Calculated values of the lattice parameter a and density of states near the Fermi level follow for 9 crystals of space group P4mm that contain silver. The method is PBEsol, and the program is Quantum ESPRESSO. Mean atomic masses are obtained from the formulas, independently of any calculation.

```
crystal      a (Å)  mean atomic mass (u)  DOS within 0.2 eV of the Fermi level (states/eV per atom)
AlAg2Ir2As  4.0045                 117.0                                                      0.193
TiAlAg2     2.8720                  72.6                                                      0.617
TiAlCoAg    2.8384                  60.4                                                      0.880
Ti2CuAg     3.1529                  66.8                                                      0.579
AlNiCuAg    2.8983                  64.3                                                      0.391
TiCuAgRu    3.1486                  80.1                                                      0.330
TiCuAgW     2.6983                 100.8                                                      0.866
CoCuAg2     2.7107                  84.6                                                      0.852
TiAlCuAg    2.8350                  61.6                                                      0.689
```

The lattice parameter a tends to fall as the density of states near the Fermi level rises. An exception: TiAlCoAg, with a higher density of states near the Fermi level than CoCuAg2 (0.880 states/eV per atom against 0.852 states/eV per atom), has a lattice parameter a of 2.8384 Å, which is larger than the 2.7107 Å of CoCuAg2.